The table below lists the minimum direct gap and electron affinity of 10 films with (10-10) faces, which I calculated with PBE in GPAW. Before these calculations, I relaxed all structures with PBEsol.

```
crystal         crystal structure                    film  minimum direct gap (eV)  electron affinity (eV)
BN(10-10)                wurtzite                   8.8 Å                      4.7                    2.58
AlN(10-10)               wurtzite                  13.5 Å                      2.9                    2.89
ZnTe(10-10)                     –  7 Å, Te at the surface                      1.9                    3.24
Ge(10-10)                P6_3/mmc         6.9 Å, H-capped                      1.1                    3.30
ZnS(10-10)               wurtzite                  16.4 Å                      2.3                    3.67
InSb(10-10)              wurtzite                  12.0 Å                      0.7                    3.71
Ga2SbAs(10-10)                  –  8 Å, As at the surface                      0.8                    4.35
GaInS3(10-10)                 R32                   3.7 Å                      1.9                    4.38
InAs(10-10)              wurtzite                  14.9 Å                      0.4                    4.38
ZnO(10-10)               wurtzite                  11.2 Å                      0.9                    4.86
```

Looking at the minimum direct gaps and electron affinities together, a larger minimum direct gap is mostly accompanied by a smaller electron affinity. This does not hold for GaInS3(10-10) and InSb(10-10). Although the minimum direct gap of GaInS3(10-10) is larger (1.9 eV compared with 0.7 eV), its electron affinity of 4.38 eV is larger than the 3.71 eV of InSb(10-10). I obtain the largest minimum direct gap for BN(10-10), with 4.7 eV, and the smallest for InAs(10-10), with 0.4 eV.